FLEUR calculations at the LDA level were carried out for 11 crystals of space group P6_3/mmc, and the resulting densities of states near the Fermi level are tabulated below. The geometries used here had been relaxed with PBEsol. The mean atomic mass is not a result of the calculations but follows directly from the formula.

```
crystal  mean atomic mass (u)  DOS within 0.2 eV of the Fermi level (states/eV per atom)
V2AlC                   35.22                                                        0.6
NbC                     52.46                                                        0.5
MoN                     54.98                                                        0.4
Zr2AlC                  55.36                                                        0.3
AgGeB                   63.77                                                        0.2
Zr2RuN                  74.38                                                        0.4
MnFeSn                  76.50                                                        1.2
Zr3Hf                  113.04                                                        1.0
LaZnTl                 136.22                                                        0.6
AgAu2                  167.27                                                        0.3
Au2Sn                  170.88                                                        0.3
```

The mean atomic mass and the density of states near the Fermi level do not appear to be related in any clear way here. Of all entries, the density of states near the Fermi level is highest for MnFeSn (1.2 states/eV per atom) and lowest for AgGeB (0.2 states/eV per atom).